We calculate the band gap and shortest interatomic distance of 14 crystals of space group Fm-3m with PBEsol, using the unnamed code, and collect the values in the table below. The formula alone fixes the mean atomic mass, so this column is not a calculated result.

```
crystal,mean atomic mass (u),band gap (eV),shortest distance (Å)
Cs2SnI6,127.33,0.00,2.870
MoTe2,117.05,0.00,2.841
Al2Au,83.64,0.00,2.599
Al2Pt,83.01,0.00,2.553
Zn6Mo,69.75,0.00,2.679
Cs2NaBiF6,61.18,4.97,2.260
Rb2InAgCl6,60.63,0.77,2.521
Cs2MnCl6,59.27,1.46,2.263
Rb2ScAgCl6,53.65,3.11,2.466
Rb2LiSbCl6,51.23,2.84,2.522
HfMnF6,43.43,4.92,1.999
ZrVF6,32.02,2.91,2.007
Be2Si,15.37,0.00,2.278
Be2C,10.01,1.08,1.867
```

The shortest interatomic distance ranges from 1.867 Å for Be2C to 2.870 Å for Cs2SnI6. In general, the mean atomic mass rises with the shortest interatomic distance, although not in every case. Counter to this tendency, the mean atomic mass of Rb2LiSbCl6 (51.23 u) is lower than that of Cs2NaBiF6 (61.18 u), even though the shortest interatomic distance of Rb2LiSbCl6 is larger (2.522 Å vs 2.260 Å). For the 3 crystals that contain fluorine, the mean shortest interatomic distance comes to 2.089 Å. The remaining crystals average 2.496 Å. These results do not establish that every crystal listed can be synthesised. Some are known only as calculated structures.